Crystals that contain lead: effective electron mass, volume per atom, band gap and density

For 6 crystals that contain lead, we calculated the effective electron mass, volume per atom, band gap and density with revPBE, running the unnamed code. Here is what came out.

```
crystal	electron mass (mₑ)	volume per atom (Å³)	band gap (eV)	density (g/cm³)
BaHf2PbO6 (P4/mmm)	0.7	14.93	3.4	8.87
BaTaAlPbO6 (F-43m)	0.5	12.90	3.4	8.34
BaZr2PbO6 (P4/mmm)	0.7	15.15	3.3	6.83
Zr2Pb3O7 (I4/mmm)	0.4	15.75	2.2	8.05
TaAlPb2O6 (Fm-3m)	0.3	12.62	2.8	9.45
Ba4Zr2SnPbO12 (I4/mmm)	0.2	15.54	0.8	6.68
```

The volume per atom is largest for Zr2Pb3O7 and smallest for TaAlPb2O6, with values of 15.75 Å³ and 12.62 Å³. As a rough rule here, the higher the density, the smaller the volume per atom. The trend does not hold for BaHf2PbO6 compared with BaTaAlPbO6. With 8.87 g/cm³ against 8.34 g/cm³, BaHf2PbO6 has the higher density, but its volume per atom of 14.93 Å³ is larger than that of BaTaAlPbO6, which is 12.90 Å³. Why is BaHf2PbO6 denser than BaTaAlPbO6 when it has more volume per atom? Its atoms are heavier, at 79.8 u on average compared with 64.8 u. Density is mean atomic mass over volume per atom, so the heavier atoms settle the matter. Splitting the table, we find a mean volume per atom of 15.48 Å³ for the 3 crystals that contain zirconium and 13.48 Å³ for the others.